The table below lists the formation energies of 15 crystals that contain zirconium, as calculated with PBE+D3(BJ) in GPAW. The mean atomic mass is not a calculated result. It follows directly from the chemical formula.

```
crystal	structure	mean atomic mass (u)	formation energy (eV/atom)
ZrHfTa2Te8	P2/m	137.7	-0.57
Zr3SnSe7S	P3m1	81.4	-1.15
Zr4Te3S5	Pm	75.7	-1.38
Zr2HfTaSe8	P2/m	97.8	-1.19
ZrPtSe4	P2/m	100.4	-0.76
ZrCl3	P6_3/mcm	49.4	-1.89
ZrPtP2I2	Pm	100.3	-0.58
ZrSn2Te3Se3	P3m1	105.4	-0.51
Zr2TeSe2S	Pm	83.3	-1.31
ZrPt3Se8	P-3m1	109.0	-0.52
ZrWSe4	P-6m2	98.5	-0.81
ZrTe5	Cmcm	121.5	-0.48
ZrHfTiTe6	R3	120.4	-0.79
ZrWTeS3	P-6m2	83.1	-0.93
ZrPt2Se6	P-3m1	106.1	-0.69
```

The formation energy ranges from -1.89 eV/atom for ZrCl3 to -0.48 eV/atom for ZrTe5. As a rule, though not without exceptions, the crystals with the higher formation energy are also those with the higher mean atomic mass. One exception is ZrPtP2I2, compared with ZrHfTiTe6. Although the formation energy of ZrPtP2I2 is higher (-0.58 eV/atom against -0.79 eV/atom), its mean atomic mass (100.3 u) is lower than that of ZrHfTiTe6 (120.4 u). A mean formation energy of -1.19 eV/atom is obtained for the 4 crystals that contain sulfur, against -0.80 eV/atom for all others.

Not every crystal considered here is necessarily one that can be made. Calculations of this kind do not decide that, and some of the crystals exist only on paper.